### Results for films that contain indium: ionisation energy and band gap

We report the calculated ionisation energy and band gap of 11 films that contain indium. All values come from PBE runs in VASP 6.6.1.

| crystal | crystal structure | film | ionisation energy (eV) | band gap (eV) |
|---|---|---|---|---|
| GaInCu2O4(11-20) | P-3m1 | 8.0 Å | 4.7 | 0.24 |
| InAs(110) | zinc blende | 17.5 Å | 4.8 | 0.32 |
| InN(10-10) | wurtzite | 9.3 Å | 5.1 | 0.35 |
| GaIn2As3(11-20) | P3m1 | 8.5 Å | 4.9 | 0.87 |
| In2AsP(100) | Pmn2_1 | 8.6 Å | 5.1 | 1.00 |
| YScInN3(010) | – | 7 Å, Y at the surface | 3.9 | 1.19 |
| AlIn4Sb3As2(11-20) | R3m | 4.5 Å | 5.0 | 1.28 |
| AlIn2P3(11-20) | P3m1 | 8.2 Å | 5.4 | 1.49 |
| VInO4(010) | P2/c | 11.5 Å | 6.9 | 1.65 |
| In2Se3(110) | Imm2 | 3.9 Å | 5.7 | 1.69 |
| AlGaIn2P4(11-20) | P3m1 | 8.1 Å | 5.5 | 1.77 |

A larger band gap mostly goes with a higher ionisation energy. Compared with InN(10-10), YScInN3(010) has a larger band gap, 1.19 eV against 0.35 eV, and nevertheless a lower ionisation energy, 3.9 eV against 5.1 eV. At the extremes of ionisation energy lie VInO4(010), with 6.9 eV, and YScInN3(010), with 3.9 eV.